Values of density and mean nearest-neighbour distance across crystals that contain sulfur

We ran optB88-vdW calculations in CP2K 2026.2 on 8 crystals that contain sulfur and collected their density and mean nearest-neighbour distance in the table below. No calculation is needed for the mean atomic mass: it follows from the chemical formula.

| crystal | structure | density (g/cm³) | mean nearest-neighbour distance (Å) | mean atomic mass (u) |
|---|---|---|---|---|
| In4TeSeS2 | P3m1 | 4.94 | 2.6876 | 91.25 |
| Hf2MoSnS8 | P3m1 | 5.31 | 2.5393 | 69.01 |
| Ge2SeS3 | P3m1 | 4.18 | 2.4846 | 53.40 |
| Rb2S | antifluorite | 2.89 | 3.3573 | 67.67 |
| PtSeS | P-3m1 | 8.27 | 2.4763 | 102.04 |
| MoSeS | P3m1 | 5.78 | 2.4925 | 68.99 |
| HfPt2TeSeS4 | Cm | 7.38 | 2.4835 | 100.38 |
| GeS2 | Pa-3 | 3.97 | 2.5073 | 45.58 |

The mean nearest-neighbour distance ranges from 2.4763 Å for PtSeS up to 3.3573 Å for Rb2S. On the whole, the density goes down as the mean nearest-neighbour distance goes up. Expect some exceptions. For In4TeSeS2 and GeS2 the rule breaks down. The mean nearest-neighbour distance is 2.6876 Å for In4TeSeS2 and 2.5073 Å for GeS2, while the density is 4.94 g/cm³ for In4TeSeS2 and 3.97 g/cm³ for GeS2, so the density of In4TeSeS2 is higher.